# Calculated substitution energy and gap between filled and empty levels of tellurium-doped crystals

This table lists 6 tellurium-doped crystals with their substitution energy and gap between filled and empty levels. All values were calculated with LDA in GPAW.

| crystal | crystal structure | defect | substitution energy (eV) | gap between filled and empty levels (eV) |
|---|---|---|---|---|
| CdSe | zinc blende | Te-doped, cell of 32 atoms | 0.433 | 0.39 |
| Al3As2P | Imm2 | Te-doped, cell of 30 atoms | 1.331 | 0.00 |
| Mg3SeS2 | P-3m1 | Te-doped, cell of 24 atoms | 1.419 | 1.31 |
| As | – | Te-doped, sheet, cell of 32 atoms | 0.796 | 0.00 |
| ZnCdSeS | R3m | Te-doped, cell of 28 atoms | 0.518 | 0.99 |
| Al4AsP3 | Amm2 | Te-doped, −1.2% biaxial strain in the (001) plane, cell of 32 atoms | 1.085 | 0.00 |

Of the entries, 3 contain selenium. Their mean gap between filled and empty levels is 0.90 eV, while the remaining crystals average 0.00 eV. As far as this table goes, substitution energy does not follow gap between filled and empty levels in any clear way. All defects are taken as neutral. Their energies refer to exchange of atoms with the pure elements.